Table of point defects in crystals that contain arsenic with change in volume per atom and distance to the site's neighbours

Each row of the table is one of 16 point defects in crystals that contain arsenic. The columns give the change in volume per atom and distance to the site's neighbours. These are results of LDA calculations in CP2K.

```
crystal,crystal structure,defect,change in volume (%),mean distance to neighbours (Å)
B4AsN3,Pmm2,12.5% Ge,10.17,1.929
In6As5N,P31m,"Ga-doped, cell of 36 atoms",-1.35,1.963
Y4AsClO4,P2/m,25% N,2.64,2.207
InAs,zinc blende,12.5% B,-7.54,2.215
Al2Ga3As4P,R3m,25% S,-0.67,2.365
Al3Ga2As3P2,Cm,12.5% S,-0.17,2.424
ZnSnAs2,I-42d,25% S,-2.13,2.486
As4P,Cm,"Ge-doped, cell of 30 atoms",-0.37,2.499
Al3BAs2P2,P3m1,"Pb-doped, cell of 32 atoms",5.01,2.545
AlIn3As2P2,Pmm2,16.7% Hg,-0.47,2.548
AlBAs2,Cm,"Hg-doped, cell of 32 atoms",3.53,2.563
AlIn2SbAs2,P3m1,12.5% Cd,-0.86,2.617
AlIn2Sb2As,P3m1,"Ge-doped, +2% biaxial strain in the (0001) plane, cell of 24 atoms",-0.71,2.645
In4As3P,Amm2,8.33% Sn,1.27,2.714
As2Te3,R-3m,"Ag-doped, cell of 35 atoms",-2.75,2.753
Ge2As2Te5,P-3m1,"Al-doped, cell of 36 atoms",-1.40,2.840
```

Sort the crystals by change in volume per atom. The distance to the site's neighbours then follows no clear trend. No crystal in the table has a distance to the site's neighbours above that of Al-doped Ge2As2Te5, which is 2.840 Å. No crystal has one below that of B4AsN3 with 12.5% Ge, which is 1.929 Å.